Distance to the site's neighbours and maximum gap near the Fermi level of point defects in crystals that contain selenium

This table contains 8 point defects in crystals that contain selenium together with their distance to the site's neighbours and maximum gap near the Fermi level, each calculated with PBEsol as implemented in the unnamed code.

| crystal | crystal structure | defect | mean distance to neighbours (Å) | max. gap near the Fermi level (eV) |
|---|---|---|---|---|
| Al2SeS | – | As-doped, sheet, cell of 32 atoms | 2.405 | 1.17 |
| SrCuSeF | P4/nmm | Sb-doped, cell of 32 atoms | 2.552 | 1.01 |
| Cu2ZnSnSe4 | I-4 | 25% Cd | 2.624 | 0.22 |
| CdSe | wurtzite | Zn-doped, cell of 36 atoms | 2.467 | 0.56 |
| CuBSe2 | I-42d | 12.5% Bi | 2.328 | 0.81 |
| Cd4SeS3 | P3m1 | 11.1% P | 2.474 | 0.61 |
| Hf3TiSe8 | – | Cl-doped, sheet, cell of 36 atoms | 2.631 | 0.23 |
| MgPSe3 | – | 25% Si, sheet | 2.254 | 2.06 |

With some exceptions, the crystals with a larger distance to the site's neighbours are those with a smaller maximum gap near the Fermi level. Although the distance to the site's neighbours of Sb-doped SrCuSeF (2.552 Å) is larger than that of Zn-doped CdSe (2.467 Å), the maximum gap near the Fermi level of Sb-doped SrCuSeF (1.01 eV) is larger than that of Zn-doped CdSe (0.56 eV).